The table lists the density, maximum zone-centre phonon frequency without LO shift, volume per atom and minimum optical phonon frequency of 9 crystals that contain aluminium, calculated with SevenNet-0 in SevenNet.

```
crystal      structure  density (g/cm³)  max. phonon at Γ, no LO shift (cm⁻¹)  volume per atom (Å³)  min. optical phonon at Γ (cm⁻¹)
ZrAl2PbO6          R32            6.955                                   770                 10.71                           -218.8
ScTa2AlO8         Imm2            6.827                                   812                 11.39                            103.4
Al2CoCu         Pmc2_1            5.781                                   404                 12.67                             92.2
AlSb              Pmmn            5.194                                   180                 23.78                             15.8
Ti2AlAgO6       P4/mmm            4.829                                   823                 11.23                           -315.2
AlGa4As4N          R3m            4.811                                   550                 21.38                             36.5
Al2CdTe2Se2         C2            4.624                                   341                 29.73                             52.0
AlGaSbAs            Pm            4.558                                   310                 26.72                             49.0
MnAl4Ag         I4/mmm            4.398                                   380                 17.04                            -86.6
```

- Across the table, ZrAl2PbO6 is at the top end of the density range with 6.955 g/cm³, and MnAl4Ag is at the bottom end with 4.398 g/cm³.
- There is an inverse tendency: where the density is higher, the volume per atom is usually smaller.
- Compare Al2CoCu and Ti2AlAgO6: the density is 5.781 g/cm³ for Al2CoCu and 4.829 g/cm³ for Ti2AlAgO6, so Al2CoCu has the higher density. Its volume per atom is nevertheless larger, at 12.67 Å³ against 11.23 Å³.
- With a mean atomic mass of 44.11 u, the atoms of Al2CoCu are heavier than those of Ti2AlAgO6, which average 32.66 u. This outweighs the larger volume per atom of Al2CoCu and makes it the denser crystal.
- The tendency also fails for AlSb relative to MnAl4Ag. The density of AlSb is higher (5.194 g/cm³ compared with 4.398 g/cm³), whereas its volume per atom is larger, with 23.78 Å³ compared with 17.04 Å³.
- Although the atoms of AlSb take up more room than those of MnAl4Ag, they are heavier on average, at 74.37 u against 45.12 u. This is why AlSb has the higher density.

Negative entries in the phonon table denote imaginary frequencies. Their presence shows that the structure is not stable in this form. Whether each of these crystals can actually be made is not shown by such calculations, and some exist only on paper.